Calculated density and volume per atom of crystals of two elements

This table contains 18 crystals of two elements. Their density and volume per atom were not taken from experiment but calculated with HSEsol in VASP. The column for the mean atomic mass is derived from the chemical formula of each crystal.

```
crystal,structure,density (g/cm³),mean atomic mass (u),volume per atom (Å³)
CoSi2,fluorite,5.24,38.37,12.156
Al2Ru,Fddd,6.40,51.68,13.405
Cu3Sn,Fm-3m,9.23,77.34,13.907
Al3W,I4/mmm,7.49,66.20,14.684
InN,zinc blende,7.07,64.41,15.129
TiAl3,I4/mmm,3.48,32.20,15.358
TaAl3,I4/mmm,7.07,65.47,15.386
NbAl3,I4/mmm,4.67,43.46,15.452
Pd3Sn,Fm-3m,11.66,109.49,15.598
NbPt,Pmma,15.25,143.99,15.683
NbPt,CsCl type,14.59,143.99,16.385
Au3Sn,Fm-3m,15.92,177.41,18.501
PdTe,rock salt,9.42,117.01,20.620
PdTe,NiAs type,9.38,117.01,20.713
CdSe,rock salt,7.16,95.69,22.186
AlTe,rock salt,5.36,77.29,23.949
PdTe,zinc blende,7.55,117.01,25.744
HgTe,zinc blende,8.00,164.09,34.056
```

At the upper end of the range of volume per atom lies HgTe with 34.056 Å³. At the lower end lies CoSi2 with 12.156 Å³. For most crystals in the table, a larger volume per atom is accompanied by a higher mean atomic mass. An exception to this tendency is AlTe: its volume per atom is larger than that of NbPt (Pmma) (23.949 Å³ against 15.683 Å³), yet its mean atomic mass is lower (77.29 u against 143.99 u). A further exception is found for NbAl3 and Cu3Sn: the volume per atom of NbAl3 is larger (15.452 Å³ against 13.907 Å³), yet its mean atomic mass is lower (43.46 u against 77.34 u). A mean volume per atom of 25.016 Å³ is obtained for the 5 crystals that contain tellurium, compared with 15.679 Å³ for the others. Although the volume per atom is almost equal for TaAl3 and NbPt (Pmma), at 15.386 Å³ and 15.683 Å³, the mean atomic mass differs markedly: 65.47 u for TaAl3 against 143.99 u for NbPt (Pmma).